# On the minimum direct gaps of crystals of space group Pm

In this section we turn to 6 crystals of space group Pm, whose minimum direct gaps were calculated with r2SCAN0 using the unnamed code and are set out in the table below. Before these calculations were made, the structures had been relaxed with a different method, PBEsol. The mean atomic mass is listed alongside the calculated values, although it follows simply from the composition given by the formula.

```
crystal,mean atomic mass (u),minimum direct gap (eV)
Al2Ga4Sb3P3,65.9,1.18
HfSi3Ge2N8,37.1,5.06
Si3Ge2PbN8,39.2,3.61
ZrSi3Ge2N8,30.9,4.91
Al2Ga4As3P3,54.2,2.85
Si3Ge2SnN8,32.9,4.97
```

Among these crystals the minimum direct gap is largest for HfSi3Ge2N8, at 5.06 eV, and smallest for Al2Ga4Sb3P3, at 1.18 eV. The minimum direct gap broadly moves against the mean atomic mass, so that crystals whose mean atomic mass is higher tend to have a minimum direct gap that is smaller. Compare HfSi3Ge2N8 and ZrSi3Ge2N8. Although the mean atomic mass of HfSi3Ge2N8 is higher (37.1 u against 30.9 u), its minimum direct gap (5.06 eV) is larger than the 4.91 eV of ZrSi3Ge2N8.